**The volume per atom and density of crystals of space group Cmcm**

This table holds calculated values, not measured ones: the volume per atom and density of 10 crystals of space group Cmcm, obtained with r2SCAN in the unnamed code. The mean atomic mass is given by the formula and does not depend on the calculations.

| crystal | volume per atom (Å³) | mean atomic mass (u) | density (g/cm³) |
|---|---|---|---|
| LaGa | 28.1 | 104.3 | 6.17 |
| Na9Ga4 | 25.8 | 37.4 | 2.40 |
| BaPdS2O | 20.3 | 64.8 | 5.29 |
| SrPdS2O | 18.7 | 54.8 | 4.86 |
| CaPdS2O | 17.5 | 45.3 | 4.30 |
| TiCu2 | 13.1 | 58.3 | 7.42 |
| NbC | 12.4 | 52.5 | 7.01 |
| Re3B | 12.3 | 142.4 | 19.19 |
| Ni2W | 12.1 | 100.4 | 13.79 |
| CoB | 7.6 | 34.9 | 7.60 |

- A higher density usually goes with a smaller volume per atom here.
- Compare LaGa with CaPdS2O. Although LaGa has the higher density, 6.17 g/cm³ against 4.30 g/cm³, its volume per atom of 28.1 Å³ is larger than that of CaPdS2O, 17.5 Å³.
- The mean atomic mass explains why LaGa is denser than CaPdS2O despite its larger volume per atom. It is 104.3 u for LaGa but only 45.3 u for CaPdS2O.
- Another case I want to point out involves Re3B and CoB. I obtain a density of 19.19 g/cm³ for Re3B and 7.60 g/cm³ for CoB, so Re3B has the higher density. The volume per atom of Re3B, however, is larger, with 12.3 Å³ for Re3B against 7.6 Å³ for CoB.
- Compared with CoB, Re3B has the larger volume per atom and still the higher density, because its mean atomic mass of 142.4 u exceeds the 34.9 u of CoB.